### Crystals of space group P3m1: volume per atom, effective hole mass and effective electron mass

Here are 14 crystals of space group P3m1, each with its volume per atom, effective hole mass and effective electron mass. None of these numbers is measured. They come from r2SCAN+D3(BJ) calculations that I ran in VASP.

```json
[
  {"crystal": "ZrHf2SeS5", "volume per atom (Å³)": 22.8, "hole mass (mₑ)": 0.33, "electron mass (mₑ)": 0.708},
  {"crystal": "Mo2Se3S", "volume per atom (Å³)": 19.8, "hole mass (mₑ)": 0.87, "electron mass (mₑ)": 0.697},
  {"crystal": "ZrHfSnS6", "volume per atom (Å³)": 22.6, "hole mass (mₑ)": 0.87, "electron mass (mₑ)": 0.597},
  {"crystal": "ZrSnSeS3", "volume per atom (Å³)": 23.6, "hole mass (mₑ)": 0.34, "electron mass (mₑ)": 0.574},
  {"crystal": "Ga2SeS", "volume per atom (Å³)": 23.0, "hole mass (mₑ)": 0.41, "electron mass (mₑ)": 0.551},
  {"crystal": "Pt2SnSe3S3", "volume per atom (Å³)": 21.3, "hole mass (mₑ)": 1.18, "electron mass (mₑ)": 0.495},
  {"crystal": "HfSnSe2S2", "volume per atom (Å³)": 24.1, "hole mass (mₑ)": 0.35, "electron mass (mₑ)": 0.428},
  {"crystal": "Sn4SeS7", "volume per atom (Å³)": 23.4, "hole mass (mₑ)": 0.56, "electron mass (mₑ)": 0.393},
  {"crystal": "Si2SnC3", "volume per atom (Å³)": 12.1, "hole mass (mₑ)": 0.49, "electron mass (mₑ)": 0.307},
  {"crystal": "Ga8Se5S3", "volume per atom (Å³)": 23.4, "hole mass (mₑ)": 0.38, "electron mass (mₑ)": 0.222},
  {"crystal": "Zn2PI", "volume per atom (Å³)": 25.4, "hole mass (mₑ)": 0.28, "electron mass (mₑ)": 0.221},
  {"crystal": "Mg4ZnHgAs4", "volume per atom (Å³)": 20.4, "hole mass (mₑ)": 0.31, "electron mass (mₑ)": 0.214},
  {"crystal": "In2SeS", "volume per atom (Å³)": 28.0, "hole mass (mₑ)": 0.29, "electron mass (mₑ)": 0.159},
  {"crystal": "In4Se3S", "volume per atom (Å³)": 28.7, "hole mass (mₑ)": 0.26, "electron mass (mₑ)": 0.134}
]
```

I see a general tendency for the effective hole mass to be smaller when the volume per atom is larger. It is a tendency, not a law. The rule does not hold for Sn4SeS7 compared with Mg4ZnHgAs4. Its volume per atom is larger (23.4 Å³ versus 20.4 Å³), but its effective hole mass is larger (0.56 mₑ versus 0.31 mₑ). The largest volume per atom in the table belongs to In4Se3S, at 28.7 Å³, and the smallest to Si2SnC3, at 12.1 Å³. Averaging the volume per atom gives 23.7 Å³ for the 11 crystals that contain sulfur and 19.3 Å³ for all the others. I find ZrHfSnS6 and Ga2SeS close in volume per atom (22.6 Å³ and 23.0 Å³) but well apart in effective hole mass (0.87 mₑ and 0.41 mₑ).